**Calculated density and mean nearest-neighbour distance of crystals that contain tellurium**

Calculated with PET-MAD-S 1.6 in UPET, the density and mean nearest-neighbour distance of 17 crystals that contain tellurium are set out below. Mean atomic masses are taken from the formulae and do not come from the calculations.

| crystal | mean atomic mass (u) | density (g/cm³) | mean nearest-neighbour distance (Å) |
|---|---|---|---|
| AlGaTeS2 (Pmm2) | 57.7 | 3.71 | 2.3465 |
| TiPbTeO2 (P4/mmm) | 82.9 | 7.43 | 2.3598 |
| Zn2TeS (P-4m2) | 72.6 | 5.06 | 2.4459 |
| Zn3TeSeS (Imm2) | 72.5 | 5.13 | 2.4463 |
| Zn2Cd2TeSe2S (Pmm2) | 84.1 | 5.34 | 2.5003 |
| Zn2Hg2TeSe2S (P3m1) | 106.2 | 6.66 | 2.5080 |
| Na2HgSiTeSe3 (Cm) | 79.9 | 4.74 | 2.5145 |
| Zn3Cd3Te4S2 (Pm) | 92.3 | 5.40 | 2.5549 |
| MgZn3Te4 (I-42m) | 91.4 | 5.10 | 2.6654 |
| Mg4Te3S (P-4m2) | 64.0 | 3.48 | 2.6824 |
| Sn2TeS (Pm) | 99.3 | 5.48 | 2.7120 |
| Nb3Te4 (P6_3/m) | 112.7 | 7.06 | 2.8039 |
| CdTe (zinc blende) | 120.0 | 5.66 | 2.8384 |
| Ge3Sn2Te5 (Cm) | 109.3 | 6.05 | 2.8944 |
| BiSbTe3 (Cc) | 142.7 | 6.69 | 2.8970 |
| Ge2PbTe3 (P-3m1) | 122.5 | 6.92 | 3.0505 |
| SnPbTe2 (R3m) | 145.3 | 6.77 | 3.0721 |

There is a general tendency for a higher mean atomic mass to be accompanied by a higher density. CdTe is an exception: its mean atomic mass is higher than that of TiPbTeO2 (120.0 u against 82.9 u), yet its density is lower (5.66 g/cm³ against 7.43 g/cm³).

The atoms of CdTe are heavier than those of TiPbTeO2, yet CdTe is less dense. The explanation is the volume per atom, 35.21 Å³ for CdTe against 18.55 Å³ for TiPbTeO2, since density is the mean atomic mass divided by that volume. Taking the 3 crystals that contain lead separately gives a mean density of 7.04 g/cm³, while the remaining crystals average 5.40 g/cm³. The values of density span the interval between Mg4Te3S, with 3.48 g/cm³, and TiPbTeO2, with 7.43 g/cm³. The mean atomic mass of TiPbTeO2, 82.9 u, is close to that of Zn2Cd2TeSe2S, 84.1 u. Their densities, however, are 7.43 g/cm³ and 5.34 g/cm³.